Calculations with SevenNet-l3i5 in SevenNet 0.13.0 yield the Young's modulus, Poisson's ratio and volume per atom of 14 crystals of two elements, which the table collects.

| crystal | structure | Young's modulus (GPa) | Poisson's ratio | volume per atom (Å³) |
|---|---|---|---|---|
| CaSn3 | Cu3Au type | 22 | 0.41 | 27.3 |
| Ti2Al3 | R-3m | 35 | 0.43 | 16.9 |
| Nb3Mo | Fm-3m | 39 | 0.47 | 17.6 |
| AuPt | WC type | 123 | 0.40 | 16.9 |
| FeCu3 | P4/mmm | 130 | 0.38 | 12.0 |
| V3Si | Pm-3n | 146 | 0.36 | 13.0 |
| TiPd3 | Cu3Au type | 158 | 0.35 | 15.2 |
| Pd3Ru | Cu3Au type | 158 | 0.36 | 15.0 |
| TaW | Cmmm | 164 | 0.39 | 17.1 |
| CrNi4 | I4/m | 222 | 0.33 | 10.9 |
| IrRu11 | Pmm2 | 243 | 0.37 | 14.0 |
| TmN | rock salt | 300 | 0.21 | 13.9 |
| TaIr3 | Cu3Au type | 308 | 0.35 | 15.2 |
| AlN | rock salt | 433 | 0.23 | 8.4 |

A higher Young's modulus is, for the most part, accompanied by a lower Poisson's ratio. IrRu11 and TiPd3 go against this tendency: IrRu11 has the higher Young's modulus of the two (243 GPa against 158 GPa), yet its Poisson's ratio, 0.37, is higher than that of TiPd3, 0.35. No crystal here exceeds Nb3Mo in Poisson's ratio, and none falls below TmN.